**Crystals with the half-Heusler structure: formation energy, lattice parameter a and density**

For 6 crystals with the half-Heusler structure, the table gives the formation energy, lattice parameter a and density that VASP yields at the mBEEF level.

| crystal | formation energy (eV/atom) | a (Å) | density (g/cm³) |
|---|---|---|---|
| TiRhAs | -1.05 | 5.82 | 7.6 |
| ScPdP | -1.10 | 5.98 | 5.7 |
| HfRhAs | -1.13 | 5.99 | 11.0 |
| ScPdAs | -1.17 | 6.09 | 6.7 |
| ZrRhAs | -1.20 | 6.04 | 8.1 |
| ScPdSb | -1.22 | 6.32 | 7.2 |

Sorting by the formation energy leaves the density without any clear pattern. For the 3 crystals that contain palladium, the mean density is 6.5 g/cm³, while the remaining crystals average 8.9 g/cm³. Of all entries, HfRhAs has the highest density, at 11.0 g/cm³, and ScPdP has the lowest, at 5.7 g/cm³.